Table of density of states near the Fermi level, mean nearest-neighbour distance and surface energy for films with (100) faces that contain titanium

We calculated the density of states near the Fermi level, mean nearest-neighbour distance and surface energy of 9 films with (100) faces that contain titanium with PBEsol. The calculations were run in VASP, and the results are collected in the table below.

```json
[
  {"crystal": "ZrHfTi2N4(100)", "crystal structure": "I4/mmm", "film": "11.0 Å", "DOS within 0.2 eV of the Fermi level (states/eV per atom)": 0.402, "mean nearest-neighbour distance (Å)": 2.14, "surface energy (J/m²)": 1.499},
  {"crystal": "TiNiSiGe(100)", "crystal structure": "Pmn2_1", "film": "7.7 Å", "DOS within 0.2 eV of the Fermi level (states/eV per atom)": 0.537, "mean nearest-neighbour distance (Å)": 2.41, "surface energy (J/m²)": 1.391},
  {"crystal": "TiTaSi4(100)", "crystal structure": "C2/m", "film": "13.6 Å", "DOS within 0.2 eV of the Fermi level (states/eV per atom)": 0.575, "mean nearest-neighbour distance (Å)": 2.52, "surface energy (J/m²)": 1.723},
  {"crystal": "TiNiGe2(100)", "crystal structure": "Pmn2_1", "film": "3.9 Å", "DOS within 0.2 eV of the Fermi level (states/eV per atom)": 0.634, "mean nearest-neighbour distance (Å)": 2.44, "surface energy (J/m²)": 1.267},
  {"crystal": "Ti3TaAl6Ni2(100)", "crystal structure": "P2/m", "film": "6.7 Å", "DOS within 0.2 eV of the Fermi level (states/eV per atom)": 0.808, "mean nearest-neighbour distance (Å)": 2.54, "surface energy (J/m²)": 1.790},
  {"crystal": "TiAu2(100)", "crystal structure": "I4/mmm", "film": "8.5 Å", "DOS within 0.2 eV of the Fermi level (states/eV per atom)": 0.862, "mean nearest-neighbour distance (Å)": 2.70, "surface energy (J/m²)": 2.035},
  {"crystal": "TiTaSi2(100)", "crystal structure": "Immm", "film": "3.5 Å", "DOS within 0.2 eV of the Fermi level (states/eV per atom)": 0.882, "mean nearest-neighbour distance (Å)": 2.54, "surface energy (J/m²)": 2.256},
  {"crystal": "Ti3Al2Ga(100)", "crystal structure": "C2/m", "film": "12.6 Å", "DOS within 0.2 eV of the Fermi level (states/eV per atom)": 1.088, "mean nearest-neighbour distance (Å)": 2.75, "surface energy (J/m²)": 2.276},
  {"crystal": "ZrTi(100)", "crystal structure": "Pmmn", "film": "7.6 Å", "DOS within 0.2 eV of the Fermi level (states/eV per atom)": 1.332, "mean nearest-neighbour distance (Å)": 2.84, "surface energy (J/m²)": 1.827}
]
```

As a rule, crystals with a larger mean nearest-neighbour distance also have a higher density of states near the Fermi level, though the tendency is not strict. One exception is TiTaSi4(100). Its mean nearest-neighbour distance is larger than that of TiNiGe2(100) (2.52 Å against 2.44 Å), yet its density of states near the Fermi level is lower (0.575 states/eV per atom against 0.634 states/eV per atom). Among these crystals the density of states near the Fermi level is highest for ZrTi(100) and lowest for ZrHfTi2N4(100), with values of 1.332 states/eV per atom and 0.402 states/eV per atom.